Table of mean nearest-neighbour distance and formation energy for crystals that contain bismuth

Each row is one of 9 crystals that contain bismuth. The columns hold the mean nearest-neighbour distance and formation energy. We calculated them in SevenNet 0.13.0 with SevenNet-0.

| crystal | structure | mean nearest-neighbour distance (Å) | formation energy (eV/atom) |
|---|---|---|---|
| InBiO3 | Pnma | 2.2210 | -1.413 |
| Pb2Bi | P6/mmm | 3.3308 | 0.041 |
| Ba2TaBiO6 | R-3 | 2.2000 | -2.591 |
| Bi4INO4 | C2/m | 2.3433 | -0.699 |
| CaYbMg4Bi4 | C2/m | 3.0248 | -0.531 |
| KZr2BiO6 | Pmm2 | 2.1687 | -2.590 |
| LaSc2BiO6 | P4/mmm | 2.2009 | -2.725 |
| TaSn2BiO6 | Pmm2 | 2.0624 | -1.732 |
| La4BiSb3 | Pm-3m | 3.2875 | -1.223 |

- The highest formation energy belongs to Pb2Bi (0.041 eV/atom). The lowest formation energy belongs to LaSc2BiO6 (-2.725 eV/atom).
- Crystals with a larger mean nearest-neighbour distance tend to have a higher formation energy as well.
- Compare LaSc2BiO6 with TaSn2BiO6. The mean nearest-neighbour distance is 2.2009 Å for LaSc2BiO6 and 2.0624 Å for TaSn2BiO6. By the tendency, you would expect the opposite of what we find: the formation energy of LaSc2BiO6 is lower, -2.725 eV/atom against -1.732 eV/atom.
- A similar mean nearest-neighbour distance does not mean a similar formation energy. InBiO3 and LaSc2BiO6 show this: 2.2210 Å and 2.2009 Å for the mean nearest-neighbour distance, but -1.413 eV/atom and -2.725 eV/atom for the formation energy.